### Outward shift of the neighbours and maximum shift of a host atom across point defects in crystals that contain silicon, computed values

The table below lists the outward shift of the neighbours and maximum shift of a host atom of 18 point defects in crystals that contain silicon, all calculated with PET-OMat-S in UPET.

| crystal | crystal structure | defect | mean outward shift of neighbours (Å) | max. shift of a host atom (Å) |
|---|---|---|---|---|
| WSi2 | I4/mmm | W vacancy, cell of 26 atoms | −0.02 | 0.02 |
| SiGe3 | R-3m | Ge-on-Si antisite, +1% biaxial strain in the (0001) plane, cell of 32 atoms | 0.04 | 0.04 |
| Si3Ge7 | R3m | Ge-on-Si antisite (site 3 of 3), cell of 40 atoms | 0.04 | 0.04 |
| CoNiSi4 | R-3m | Co-on-Si antisite (next to 3 Co, 1 Ni and 6 Si), cell of 36 atoms | −0.01 | 0.10 |
| TiTaSi4 | F222 | Ti vacancy, cell of 35 atoms | −0.02 | 0.12 |
| Si4Ge3Sn | Cm | Ge-on-Sn antisite, cell of 32 atoms | −0.12 | 0.14 |
| Ni2RuSi6 | Immm | Si-on-Ni antisite, cell of 36 atoms | 0.13 | 0.15 |
| CoNi3Si8 | P4/mmm | Ni vacancy (site 1 of 2), cell of 47 atoms | −0.13 | 0.16 |
| Si5Ge3Sn2 | Cm | Si-on-Sn antisite (next to 2 Ge and 2 Si), cell of 30 atoms | −0.19 | 0.19 |
| Si3N4 | P6_3/m | Si vacancy, cell of 27 atoms | 0.15 | 0.20 |
| SiC | P6_3mc | Si vacancy (site 2 of 3), cell of 47 atoms | 0.20 | 0.20 |
| Hf2SiSnO8 | I-4m2 | Hf vacancy (4-fold site), cell of 23 atoms | 0.01 | 0.25 |
| HgRu2Si | P4/mmm | Ru vacancy, cell of 31 atoms | −0.01 | 0.29 |
| Si5C | P-6m2 | Si-on-C antisite, cell of 36 atoms | 0.30 | 0.31 |
| BaMg2Zn2Si3 | P-4m2 | Si-on-Mg antisite, cell of 32 atoms | −0.08 | 0.44 |
| Mg2SiO4 | spinel | Si vacancy, cell of 27 atoms | 0.68 | 0.72 |
| Si3C | P3m1 | C vacancy (site 2 of 2), cell of 31 atoms | −0.27 | 1.35 |
| Si2GeC | P3m1 | Si vacancy (next to 3 C), cell of 31 atoms | 0.06 | 1.96 |

Taken side by side, the outward shift of the neighbours and the maximum shift of a host atom of these crystals scatter without a clear pattern. Averaged over the 4 crystals that contain carbon, the maximum shift of a host atom is 0.96 Å. For the remaining crystals the average is 0.20 Å.